Crystals that contain sulfur: calculated densities of states near the Fermi level

This table holds calculated values, not measured ones: the densities of states near the Fermi level of 16 crystals that contain sulfur, obtained with MS2 in GPAW 26.7.0. Before these calculations, I relaxed the crystal structures with PBE+D3(BJ). I did not calculate the mean atomic mass. It comes directly from the chemical formula.

| crystal | DOS within 0.2 eV of the Fermi level (states/eV per atom) | mean atomic mass (u) |
|---|---|---|
| VSeS (P6_3mc) | 0.76 | 54 |
| Re2Te2SeS (P3m1) | 0.76 | 123 |
| NbS2 (P6_3/mmc) | 0.85 | 52 |
| ReSeS (P-3m1) | 0.62 | 99 |
| TiS2 (CdI2 type) | 0.09 | 37 |
| Pt2TeSe2S (P3m1) | 0.22 | 118 |
| VS2 (CdI2 type) | 0.68 | 38 |
| NbWSe2S2 (P3m1) | 0.45 | 83 |
| TaPtSe2S2 (C2/m) | 0.58 | 100 |
| Ta2WS6 (Cm) | 0.52 | 82 |
| TaWS4 (Cm) | 0.39 | 82 |
| TaWS4 (P-6m2) | 0.38 | 82 |
| VSn2Se4S2 (C2/m) | 0.41 | 74 |
| TaS2 (R-3m) | 0.46 | 82 |
| Re2SeS3 (P3m1) | 0.76 | 91 |
| NbW2SeS5 (Cm) | 0.35 | 78 |

Of all the crystals here, NbS2 has the highest density of states near the Fermi level (0.85 states/eV per atom), while TiS2 has the lowest (0.09 states/eV per atom). Knowing the mean atomic mass of a crystal in this table tells me little about its density of states near the Fermi level. The 3 crystals that contain rhenium have a mean density of states near the Fermi level of 0.71 states/eV per atom, the others one of 0.47 states/eV per atom.